**A table of point defects in crystals that contain yttrium and their outward shift of the neighbours, maximum shift of a host atom and defect formation energy**

The table below lists the outward shift of the neighbours, maximum shift of a host atom and defect formation energy of 10 point defects in crystals that contain yttrium. All values were calculated with PET-OMat-S in UPET.

| crystal | crystal structure | defect | mean outward shift of neighbours (Å) | max. shift of a host atom (Å) | defect formation energy (eV) |
|---|---|---|---|---|---|
| Li3YBi2 | P-3m1 | Li vacancy (14-fold site), cell of 35 atoms | -0.04 | 0.16 | 0.82 |
| YMg | P-6m2 | Mg-on-Y antisite (next to 12 Y), cell of 24 atoms | -0.02 | 0.06 | 0.05 |
| YHSe | P-6m2 | Se vacancy, cell of 23 atoms | -0.02 | 0.07 | 4.21 |
| YZrHf2 | Pmm2 | Hf-on-Zr antisite, cell of 32 atoms | -0.01 | 0.01 | 0.02 |
| YMgAuPb | I-4m2 | Mg-on-Pb antisite, −1% biaxial strain in the (001) plane, cell of 32 atoms | -0.01 | 0.25 | 0.25 |
| Y2Al4FeGe2 | I4/mmm | Ge-on-Al antisite, cell of 36 atoms | 0.00 | 0.06 | 0.29 |
| YNiBi | I-4m2 | Y vacancy, +2% biaxial strain in the (001) plane, cell of 23 atoms | 0.03 | 0.09 | 3.39 |
| YAg | CsCl type | Y-on-Ag antisite, cell of 32 atoms | 0.13 | 0.16 | 1.01 |
| YAlO3 | R32 | Al vacancy, cell of 39 atoms | 0.28 | 1.21 | 8.60 |
| YScSi2O7 | C2 | Si vacancy, cell of 32 atoms | 0.31 | 0.78 | 14.75 |

Of all the crystals in the table, the Al vacancy in YAlO3 has the largest maximum shift of a host atom, 1.21 Å, and the Hf-on-Zr antisite in YZrHf2 has the smallest, 0.01 Å. Crystals with a higher defect formation energy mostly have a larger maximum shift of a host atom as well. Here is one case that does not fit: the defect formation energy is 4.21 eV for the Se vacancy in YHSe and 0.25 eV for the Mg-on-Pb antisite in YMgAuPb, while the maximum shift of a host atom is 0.07 Å for the Se vacancy in YHSe and 0.25 Å for the Mg-on-Pb antisite in YMgAuPb, so the Se vacancy in YHSe has the smaller maximum shift of a host atom of the two. The defect energies are for neutral defects, with atoms exchanged with the pure elements.